**Effective electron mass and minimum direct gap for a set of single layers**

We report the effective electron mass and minimum direct gap of 9 single layers, calculated at the PBE level with the unnamed plane-wave code.

```
crystal,electron mass (mₑ),minimum direct gap (eV)
ZnGe2O3,0.9,2.09
SnPb5O6,0.5,2.22
Sc2Sb2Te3SeS2,0.4,1.32
HfSe2,0.3,1.49
InGeBiTe4,0.2,0.72
GaInS2,0.2,1.86
GaInSe2,0.2,1.48
GaInTe2,0.1,1.28
Bi2Sb2Te3SeS2,0.1,0.89
```

We find the smallest minimum direct gap for InGeBiTe4, 0.72 eV, and the largest for SnPb5O6, 2.22 eV. In general, effective electron mass and minimum direct gap rise together in this set. An exception is Sc2Sb2Te3SeS2, whose effective electron mass of 0.4 mₑ exceeds that of GaInS2 (0.2 mₑ), yet whose minimum direct gap (1.32 eV) is smaller than that of GaInS2 (1.86 eV). Crystals that contain tellurium (4 in total) have a mean minimum direct gap of 1.05 eV, against 1.83 eV for the others.